**Calculated band gap and formation energy of crystals that contain tin**

For 8 crystals that contain tin, the band gap and formation energy come from calculations with PBE in VASP 6.6.1. The table collects them. The mean atomic mass column is not computed. It is fixed by the chemical formula. Whether every crystal in this list can be made is not shown by these calculations. Some are known only on paper.

```
crystal              band gap (eV)  formation energy (eV/atom)  mean atomic mass (u)
MgZn3Sn2O8 (Pm)              1.321                       -1.67                 41.85
K2SnI6 (P4/mnc)              0.664                       -0.97                106.48
SnTe (WC type)               0.000                       -0.16                123.16
Si4Ge2Sn3C5 (Cm)             0.000                        0.39                 48.13
MgCd2SnO4 (Amm2)             0.884                       -1.36                 53.98
Ni2CuAg3Sn2 (P-4m2)          0.000                        0.03                 92.75
K2SnBr6 (P2_1/c)             1.803                       -1.29                 75.15
Ni3PtSi2Sn2 (Pm)             0.000                       -0.40                 83.09
```

Crystals with a larger band gap mostly have a lower formation energy. K2SnBr6 and MgZn3Sn2O8 go against this. K2SnBr6 has a larger band gap (1.803 eV against 1.321 eV), yet its formation energy is higher (-1.29 eV/atom against -1.67 eV/atom).